# Calculated change in volume per atom, maximum gap near the Fermi level and distance to the site's neighbours of hafnium-doped crystals

For 7 hafnium-doped crystals, the table gives the change in volume per atom, maximum gap near the Fermi level and distance to the site's neighbours. These are calculated values, obtained with PBE in GPAW.

| crystal | crystal structure | defect | change in volume (%) | max. gap near the Fermi level (eV) | mean distance to neighbours (Å) |
|---|---|---|---|---|---|
| Li2TaNbS6 | Pmc2_1 | Hf-doped, cell of 40 atoms | 0.11 | 0.25 | 2.54 |
| Ba2TiSnO6 | Fm-3m | Hf-doped, cell of 40 atoms | 0.33 | 2.66 | 2.11 |
| YSc2InN4 | I-4m2 | Hf-doped, cell of 32 atoms | 0.44 | 0.82 | 2.25 |
| ScAl3N4 | Cm | Hf-doped, cell of 32 atoms | 0.79 | 2.93 | 2.08 |
| NaNbO3 | R3c | Hf-doped, cell of 30 atoms | 1.61 | 2.74 | 2.03 |
| BaSrTi2O6 | P4mm | Hf-doped, cell of 30 atoms | 2.01 | 1.88 | 2.08 |
| VGaC2 | R3m | Hf-doped, cell of 28 atoms | 2.38 | 0.64 | 2.17 |

The maximum gap near the Fermi level spans from 0.25 eV for Hf-doped Li2TaNbS6 to 2.93 eV for Hf-doped ScAl3N4. The maximum gap near the Fermi level and the distance to the site's neighbours tend to move in opposite directions, so a larger maximum gap near the Fermi level usually comes with a smaller distance to the site's neighbours. Compare Hf-doped Ba2TiSnO6 and Hf-doped BaSrTi2O6. The maximum gap near the Fermi level is larger for Hf-doped Ba2TiSnO6 (2.66 eV against 1.88 eV), but the distance to the site's neighbours of Hf-doped Ba2TiSnO6 is larger (2.11 Å against 2.08 Å), contrary to the trend. Taking only the 3 crystals that contain oxygen, the mean maximum gap near the Fermi level is 2.43 eV. The remaining crystals average 1.16 eV.